Calculated maximum shift of a host atom, defect formation energy and outward shift of the neighbours for point defects in crystals that contain iridium

Calculated maximum shift of a host atom, defect formation energy and outward shift of the neighbours for 9 point defects in crystals that contain iridium are tabulated here. Method: PET-OMat-S, program: UPET 0.3.1.

```
crystal      crystal structure                                             defect  max. shift of a host atom (Å)  defect formation energy (eV)  mean outward shift of neighbours (Å)
IrRu                      R-3m                Ru-on-Ir antisite, cell of 32 atoms                          0.011                          0.09                                −0.009
TiIr2RuO8                 Pmmm  Ru-on-Ir antisite (site 1 of 2), cell of 24 atoms                          0.015                         −0.81                                −0.013
AlIr                 CsCl type                Al-on-Ir antisite, cell of 32 atoms                          0.054                          0.35                                 0.041
Mg2GaIr4Sb                R-3m                Mg-on-Sb antisite, cell of 32 atoms                          0.056                         −1.55                                 0.016
Ni3IrSi2Ge2               I4mm                Ni-on-Ir antisite, cell of 32 atoms                          0.083                          0.25                                −0.053
V3Ir                     Pm-3n                        V vacancy, cell of 31 atoms                          0.111                          3.08                                −0.016
Ti2PdIrSi4                  Pm         Ti vacancy (site 2 of 2), cell of 31 atoms                          0.203                          1.32                                −0.102
CoIrSi2                   P2_1                       Ir vacancy, cell of 31 atoms                          0.248                          1.16                                −0.103
TiIrSi2                 Pmc2_1                       Ir vacancy, cell of 31 atoms                          1.047                          1.37                                −0.148
```

Crystals with a larger maximum shift of a host atom mostly have a smaller outward shift of the neighbours. The comparison between the Al-on-Ir antisite in AlIr and the Ru-on-Ir antisite in IrRu breaks the pattern. The maximum shift of a host atom is 0.054 Å for the Al-on-Ir antisite in AlIr and 0.011 Å for the Ru-on-Ir antisite in IrRu, but the outward shift of the neighbours of the Al-on-Ir antisite in AlIr, 0.041 Å, is larger than the −0.009 Å found for the Ru-on-Ir antisite in IrRu.

The outward shift of the neighbours spans −0.148 Å (the Ir vacancy in TiIrSi2) to 0.041 Å (the Al-on-Ir antisite in AlIr). The mean outward shift of the neighbours is −0.101 Å among the 4 crystals that contain silicon and 0.004 Å among the rest.

Defect energies are for neutral defects, with atoms exchanged with the pure elements.